Below are density and volume per atom of 11 elemental crystals. We calculated them with VASP at the PBEsol level.

| crystal | structure | density (g/cm³) | volume per atom (Å³) |
|---|---|---|---|
| Ca | R-3m | 1.23 | 54.0 |
| Mo | diamond | 7.18 | 22.2 |
| Sn | fcc | 7.44 | 26.5 |
| S | P4_2/mnm | 2.48 | 21.4 |
| Ir | diamond | 15.32 | 20.8 |
| K | C2/m | 0.88 | 73.5 |
| Li | Fmmm | 0.57 | 20.1 |
| F | bcc | 3.44 | 9.2 |
| P | P4/nmm | 2.96 | 17.4 |
| Al | Pm-3m | 2.27 | 19.8 |
| Sb | I4/mcm | 6.22 | 32.5 |

We see no clear pattern between volume per atom and density in this set. Density follows directly from mean atomic mass and volume per atom. It is their ratio. Using u and Å³, the ratio times 1.6605 is the density in g/cm³. The largest volume per atom in the table belongs to K, at 73.5 Å³. The smallest belongs to F, at 9.2 Å³.